The table lists the density of states near the Fermi level and change in volume per atom of 10 point defects in crystals that contain copper, all calculated with r2SCAN in VASP 6.6.1.

```
crystal      crystal structure                      defect  DOS within 0.4 eV of the Fermi level (states/eV per atom)  change in volume (%)
Al3CuAg                   P3m1  In-doped, cell of 30 atoms                                                      0.288                   2.9
NiCuSb2                  P-3m1                    11.1% Al                                                      0.378                   1.9
CuAg5Sn2                    Pm                      25% Pb                                                      0.252                   1.7
Ti2Cu                   I4/mmm  Hf-doped, cell of 27 atoms                                                      0.650                   1.2
Al4Cu                   I4/mmm  Si-doped, cell of 25 atoms                                                      0.308                  −0.6
Ga2Cu                   P4/mmm                    12.5% Si                                                      0.255                  −0.7
Al2CuPt                   P4mm  Ni-doped, cell of 32 atoms                                                      0.307                  −1.1
CuAg2Pd3Sn2               Pmm2                      25% As                                                      0.383                  −1.1
Cu3AsS4                  P-43m  Si-doped, cell of 32 atoms                                                      0.399                  −1.3
Cu                         fcc                    6.25% Be                                                      0.285                  −1.5
```

Among these crystals, In-doped Al3CuAg has the largest change in volume per atom, at 2.9 %, while Cu with 6.25% Be has the smallest, at −1.5 %. No clear link between the change in volume per atom and the density of states near the Fermi level appears among these crystals.